### Calculated volume per atom, density of states near the Fermi level and density of crystals of space group P4/mmm that contain ruthenium

The volume per atom, density of states near the Fermi level and density given here for 12 crystals of space group P4/mmm that contain ruthenium are calculated values, obtained with HSE06 in the unnamed code.

| crystal | volume per atom (Å³) | DOS within 0.2 eV of the Fermi level (states/eV per atom) | density (g/cm³) |
|---|---|---|---|
| Al3Cu2Ru | 13.245 | 0.1 | 6.5 |
| Al3Rh2Ru | 13.084 | 0.2 | 8.2 |
| Al3Co2Ru | 11.882 | 0.2 | 7.0 |
| Al3Ni2Ru | 12.291 | 0.2 | 6.7 |
| Al4Ni3Ru | 12.121 | 0.3 | 6.6 |
| Ti2AlRu3 | 13.864 | 0.4 | 8.5 |
| Ti5Ru3 | 14.802 | 0.5 | 7.6 |
| AlRu3W2 | 14.076 | 0.6 | 13.7 |
| AlRu3Mo2 | 13.928 | 0.7 | 10.4 |
| Al2CuRu3 | 12.970 | 0.8 | 9.0 |
| Ru2WMo | 14.424 | 0.8 | 13.9 |
| Ru4SiGe | 14.800 | 0.9 | 9.4 |

- The highest density in the table is found for Ru2WMo (13.9 g/cm³), the lowest for Al3Cu2Ru (6.5 g/cm³).
- Crystals with a higher density tend to have a higher density of states near the Fermi level as well.
- An exception is formed by AlRu3W2 and Al2CuRu3: AlRu3W2 has the higher density (13.7 g/cm³ against 9.0 g/cm³), yet its density of states near the Fermi level is lower (0.6 states/eV per atom against 0.8 states/eV per atom).